The table lists the calculated elastic constant C12, longitudinal speed of sound and maximum zone-centre phonon frequency without LO shift of 12 crystals of two elements, obtained with PBEsol in Quantum ESPRESSO.

| crystal | structure | C12 (GPa) | longitudinal speed of sound (km/s) | max. phonon at Γ, no LO shift (cm⁻¹) |
|---|---|---|---|---|
| CdTe | rock salt | 34 | 3.4 | 85.5 |
| AgCl | rock salt | 46 | 3.4 | 117.1 |
| Hf2Au | I4/mmm | 91 | 3.9 | 168.3 |
| NaZn2 | P6/mmm | 23 | 3.8 | 203.5 |
| TaNb7 | I4/mmm | 186 | 4.9 | 219.2 |
| NiRu | P4/mmm | 214 | 6.5 | 244.0 |
| CuRu2 | CdI2 type | 193 | 6.1 | 265.6 |
| Al3Rh | Cu3Au type | 113 | 6.3 | 369.0 |
| SrAl4 | I4/mmm | 49 | 5.5 | 374.1 |
| PdS | P4_2/mmc | 57 | 4.8 | 415.9 |
| WN | wurtzite | 256 | 5.5 | 737.9 |
| BeO | P4_2/mnm | 139 | 11.4 | 974.7 |

Elastic constant C12 and longitudinal speed of sound tend to rise together, a higher elastic constant C12 mostly going with a higher longitudinal speed of sound. The tendency does not hold for WN and BeO: the elastic constant C12 of WN is higher (256 GPa against 139 GPa), while its longitudinal speed of sound is lower (5.5 km/s against 11.4 km/s). NaZn2 has the lowest elastic constant C12 (23 GPa), and WN the highest (256 GPa).